## Computed band gap, electron affinity and ionisation energy for a set of films that contain nitrogen

Using rSCAN calculations run in VASP, the band gap, electron affinity and ionisation energy were determined for 11 films that contain nitrogen. The results are shown below. The geometries were taken from an earlier relaxation with PBE.

<table>
<tr><th>crystal</th><th>crystal structure</th><th>film</th><th>band gap (eV)</th><th>electron affinity (eV)</th><th>ionisation energy (eV)</th></tr>
<tr><td>SrMg2N2(11-20)</td><td>P-3m1</td><td>3.6 Å</td><td>0.71</td><td>2.6</td><td>3.27</td></tr>
<tr><td>YInN2(100)</td><td>P4/nmm</td><td>8.6 Å</td><td>0.15</td><td>3.8</td><td>3.94</td></tr>
<tr><td>InN(10-10)</td><td>wurtzite</td><td>9.3 Å</td><td>0.48</td><td>4.9</td><td>5.38</td></tr>
<tr><td>AlGaPN(11-20)</td><td>P3m1</td><td>8.9 Å</td><td>0.85</td><td>4.6</td><td>5.42</td></tr>
<tr><td>ZnGeN2(11-20)</td><td>R3m</td><td>9.7 Å</td><td>0.41</td><td>5.2</td><td>5.61</td></tr>
<tr><td>AlGa2P2N(010)</td><td>Cm</td><td>7.3 Å</td><td>2.04</td><td>3.8</td><td>5.84</td></tr>
<tr><td>GaAl3N4(11-20)</td><td>P3m1</td><td>7.9 Å</td><td>2.74</td><td>3.2</td><td>5.95</td></tr>
<tr><td>Al3PN2(110)</td><td>Cmc2_1</td><td>15.1 Å</td><td>2.82</td><td>3.1</td><td>5.97</td></tr>
<tr><td>GaAlN2(11-20)</td><td>R3m</td><td>9.5 Å</td><td>2.32</td><td>3.6</td><td>5.97</td></tr>
<tr><td>Si2GeN4(010)</td><td>P2_1/m</td><td>7.5 Å</td><td>1.20</td><td>4.9</td><td>6.12</td></tr>
<tr><td>BeSiN2(110)</td><td>I-42d</td><td>7.2 Å</td><td>2.79</td><td>3.6</td><td>6.37</td></tr>
</table>

On the whole, the ionisation energy follows the band gap, with crystals of larger band gap mostly showing a higher ionisation energy. A counterexample is provided by GaAl3N4(11-20), whose band gap of 2.74 eV is larger than the 1.20 eV of Si2GeN4(010), while its ionisation energy of 5.95 eV is lower than that of Si2GeN4(010), which is 6.12 eV. Another such case concerns SrMg2N2(11-20) and ZnGeN2(11-20). Of the two, SrMg2N2(11-20) has the larger band gap, 0.71 eV as opposed to 0.41 eV. Even so, its ionisation energy is lower, with 3.27 eV for SrMg2N2(11-20) and 5.61 eV for ZnGeN2(11-20).